## Results for crystals that contain sulfur (minimum direct gap, formation energy and volume per atom)

For this table I ran SIESTA with revPBE on 15 crystals that contain sulfur and took their minimum direct gap, formation energy and volume per atom from the output. The mean atomic mass is not something I calculated. It follows directly from the formula.

```
crystal            mean atomic mass (u)  minimum direct gap (eV)  formation energy (eV/atom)  volume per atom (Å³)
Pb3TeSeS (Imm2)                  143.37                     0.61                       -0.55                  31.9
Pb2SeS (Pmm2)                    131.36                     0.72                       -0.60                  30.1
In4TeSe2S (Cm)                    97.11                     0.32                       -0.46                  31.3
CdPbS2 (R-3m)                     95.93                     1.22                       -0.55                  24.5
ZnHgS2 (P3m1)                     82.52                     0.56                       -0.46                  24.7
Ga4TeSe2S (Cm)                    74.56                     0.83                       -0.46                  26.8
Zn2Cd4TeS5 (P3m1)                 72.36                     0.44                       -0.67                  26.0
CaCdSeS (Pmm2)                    65.88                     1.87                       -1.25                  31.7
CdZnS2 (P3m1)                     60.48                     1.49                       -0.66                  24.1
Zn2SeS (P-6m2)                    60.45                     0.95                       -0.54                  18.4
RuS2 (Pnnm)                       55.06                     1.35                       -0.51                  15.9
ZnS (P3m1)                        48.72                     2.16                       -0.73                  21.2
ZnS (wurtzite)                    48.72                     2.24                       -0.73                  21.2
HfP2S6 (Fdd2)                     48.09                     2.32                       -0.75                  28.7
Mg6TeS5 (P3m1)                    36.14                     1.42                       -1.31                  25.8
```

I see a general trend: a larger minimum direct gap usually comes with a lower formation energy. I'd point out RuS2 and Zn2Cd4TeS5 as a counterexample. RuS2 has a minimum direct gap of 1.35 eV and Zn2Cd4TeS5 one of 0.44 eV, while their formation energies are -0.51 eV/atom and -0.67 eV/atom, so the formation energy of RuS2 is higher.

I would expect the measured densities to be a bit higher, since revPBE usually gives slightly larger volumes.